## Table of density and formation energy: crystals of space group P-6m2

The following 8 crystals of space group P-6m2 were calculated with PET-OMAD-S in UPET, and the table reports their density and formation energy. The mean atomic mass column follows from the formula of each crystal and is included for reference.

| crystal | density (g/cm³) | formation energy (eV/atom) | mean atomic mass (u) |
|---|---|---|---|
| LuTaS2 | 8.60 | -1.0285 | 105.0 |
| La2CdPtGe2 | 8.61 | -0.8826 | 121.8 |
| TaWMoP3 | 10.53 | -0.7499 | 92.3 |
| ScAl2P3 | 3.17 | -0.7149 | 32.0 |
| TiTaAlC | 8.04 | -0.7080 | 67.0 |
| SrAlSi | 3.28 | -0.4164 | 47.6 |
| Mg4AgAs3 | 4.08 | -0.2145 | 53.7 |
| ScTi6Nb | 5.05 | 0.0661 | 53.1 |

The formation energies range from -1.0285 eV/atom for LuTaS2 to 0.0661 eV/atom for ScTi6Nb. There is a general tendency for the formation energy to decrease as the mean atomic mass increases, with some departures from it.

Mg4AgAs3 and ScAl2P3 run counter to this tendency. Mg4AgAs3 has the higher mean atomic mass of the two, 53.7 u against 32.0 u, but a higher formation energy, -0.2145 eV/atom against -0.7149 eV/atom. Of the crystals in the table, 3 contain tantalum. Their mean formation energy is -0.8288 eV/atom, while that of the rest is -0.4325 eV/atom.